### Films that contain gallium: ionisation energy, electron affinity and band gap

The table lists 18 films that contain gallium together with their ionisation energy, electron affinity and band gap, as calculated with PBEsol+D3(BJ) in GPAW. The crystal structures were relaxed beforehand with PBEsol.

\begin{tabular}{lrrrrr}
\hline
crystal & crystal structure & film & ionisation energy (eV) & electron affinity (eV) & band gap (eV) \\
\hline
GaSb(10-10) & – & 11 Å, Sb at the surface & 4.39 & 3.93 & 0.463 \\
GaIn2Sb3(100) & I-4m2 & 9.0 Å & 4.54 & 4.05 & 0.493 \\
Ga4Sb2AsP(11-20) & – & 8 Å, P at the surface & 4.75 & 3.91 & 0.845 \\
Ga3Sb2P(10-10) & – & 11 Å, P at the surface & 4.91 & 4.48 & 0.432 \\
Ga2InAsP2(010) & Imm2 & 8.0 Å & 4.97 & 4.17 & 0.798 \\
AlGa2SbAs2(010) & Imm2 & 4.1 Å & 4.99 & 3.92 & 1.068 \\
GaIn4P5(100) & Imm2 & 8.2 Å & 5.27 & 4.04 & 1.226 \\
Al2GaAsP2(11-20) & P3m1 & 7.8 Å & 5.41 & 4.24 & 1.165 \\
Ga2AsP(11-20) & P3m1 & 5.9 Å & 5.42 & 4.54 & 0.882 \\
AlGaPN(11-20) & P3m1 & 5.2 Å & 5.44 & 4.41 & 1.025 \\
AlGaSbP(11-20) & P3m1 & 4.1 Å & 5.49 & 3.93 & 1.560 \\
GaInP2(11-20) & P3m1 & 6.0 Å & 5.50 & 4.44 & 1.067 \\
Ga3As2N(11-20) & P3m1 & 3.7 Å & 5.57 & 3.47 & 2.101 \\
GaN(10-10) & wurtzite & 11.0 Å & 5.77 & 4.07 & 1.705 \\
LiGaO2(001) & P4\_12\_12 & 9.6 Å & 6.39 & 3.68 & 2.704 \\
GaInO3(10-10) & P6\_3/mmc & 5.8 Å & 6.42 & 5.11 & 1.317 \\
Ga2O3(100) & – & 12 Å, Ga at the surface & 7.08 & 4.89 & 2.189 \\
AlGaO3(11-20) & R3c & 7.3 Å & 7.09 & 4.81 & 2.281 \\
\hline
\end{tabular}

As a rough rule here, the higher the ionisation energy, the larger the band gap. The trend does not hold for Ga2AsP(11-20) compared with AlGa2SbAs2(010). With 5.42 eV against 4.99 eV, Ga2AsP(11-20) has the higher ionisation energy, but its band gap of 0.882 eV is smaller than that of AlGa2SbAs2(010), which is 1.068 eV. LiGaO2(001) and GaInO3(10-10) have almost the same ionisation energy (6.39 eV and 6.42 eV), but their band gap differs clearly, 2.704 eV against 1.317 eV. If we take only the 4 crystals that contain oxygen, their mean ionisation energy is 6.75 eV, while the rest of the table averages 5.17 eV.